### The volume per atom and density of crystals of the CsCl type

For 9 crystals of the CsCl type, the volume per atom and density were calculated with AM05 using SIESTA 5.4.2, and the results are collected in the table below. The mean atomic mass requires no calculation. It is obtained from the formula of each crystal.

| crystal | mean atomic mass (u) | volume per atom (Å³) | density (g/cm³) |
|---|---|---|---|
| CaCd | 76.24 | 26.45 | 4.8 |
| HfCu | 121.02 | 16.16 | 12.4 |
| SrTl | 146.00 | 33.29 | 7.3 |
| ZnRh | 84.14 | 13.11 | 10.7 |
| GaCo | 64.33 | 11.52 | 9.3 |
| AlRh | 64.95 | 13.16 | 8.2 |
| AlCu | 45.26 | 12.92 | 5.8 |
| AuW | 190.41 | 16.21 | 19.5 |
| CsBr | 106.41 | 40.01 | 4.4 |

On the whole, the mean atomic mass is higher where the volume per atom is larger. CsBr departs from this tendency: its volume per atom is larger than that of AuW (40.01 Å³ against 16.21 Å³), yet its mean atomic mass is lower (106.41 u against 190.41 u). Among these crystals, the volume per atom is largest for CsBr (40.01 Å³) and smallest for GaCo (11.52 Å³). In volume per atom, HfCu and AuW are almost equal, at 16.16 Å³ and 16.21 Å³. In mean atomic mass, by contrast, they differ distinctly, at 121.02 u and 190.41 u.